### Calculated maximum atomic spin moment and maximum gap near the Fermi level for a set of point defects in crystals that contain selenium

Calculations with PBEsol in GPAW 26.7.0 provided the maximum atomic spin moment and maximum gap near the Fermi level of the 7 point defects in crystals that contain selenium collected in the following table.

```
crystal     crystal structure                               defect  max. spin moment of an atom (μB)  max. gap near the Fermi level (eV)
Zn2SeS                  P-4m2                             6.25% Mn                              4.05                                 1.2
CdSeO3                   Pnma                             12.5% Sb                              0.21                                 2.0
Zn3SeS2                    R3           Bi-doped, cell of 24 atoms                              0.21                                 1.7
ZnSe              zinc blende           Ga-doped, cell of 32 atoms                              0.17                                 1.0
Al2TeSe                     –                      16.7% As, sheet                              0.17                                 1.1
Mo4Te4SeS3                  –    Ta-doped, sheet, cell of 48 atoms                              0.11                                 1.0
Sb2Te2Se                    –  Sb vacancy, sheet, cell of 34 atoms                              0.05                                 0.7
```

A larger maximum atomic spin moment is, for the most part, accompanied by a larger maximum gap near the Fermi level. One deviation concerns Zn2SeS with 6.25% Mn and CdSeO3 with 12.5% Sb. The maximum atomic spin moment is larger for Zn2SeS with 6.25% Mn, at 4.05 μB against 0.21 μB, but the maximum gap near the Fermi level of Zn2SeS with 6.25% Mn, 1.2 eV, is smaller than that of CdSeO3 with 12.5% Sb, 2.0 eV.